## Computed elastic constant C12 and longitudinal speed of sound of crystals that contain boron

Here we turn to 9 crystals that contain boron. Their elastic constant C12 and longitudinal speed of sound, as listed in the table, come from calculations with PET-OMAD-S performed in UPET.

| crystal | C12 (GPa) | longitudinal speed of sound (km/s) |
|---|---|---|
| HfTiB2 (R-3m) | 70 | 5.578 |
| Al2BAs3 (P3m1) | 47 | 5.815 |
| Al5BPN5 (P3m1) | 114 | 10.147 |
| Ga2BP3 (P3m1) | 58 | 6.647 |
| InB4Sb5 (R3m) | 39 | 3.970 |
| GaBN2 (P-4m2) | 69 | 9.459 |
| BSi2As (I-42d) | 64 | 7.478 |
| B5As2PN2 (R3m) | 178 | 8.293 |
| AlBPN (P3m1) | 91 | 10.003 |

The elastic constant C12 ranges from 39 GPa for InB4Sb5 to 178 GPa for B5As2PN2. Crystals with a higher longitudinal speed of sound tend to have a higher elastic constant C12 as well. A comparison of Ga2BP3 with HfTiB2 runs the other way. With 6.647 km/s against 5.578 km/s, the longitudinal speed of sound of Ga2BP3 is higher, while its elastic constant C12, 58 GPa against 70 GPa, is lower. Splitting the table, one finds a mean elastic constant C12 of 113 GPa among the 4 crystals that contain nitrogen and of 56 GPa among the others.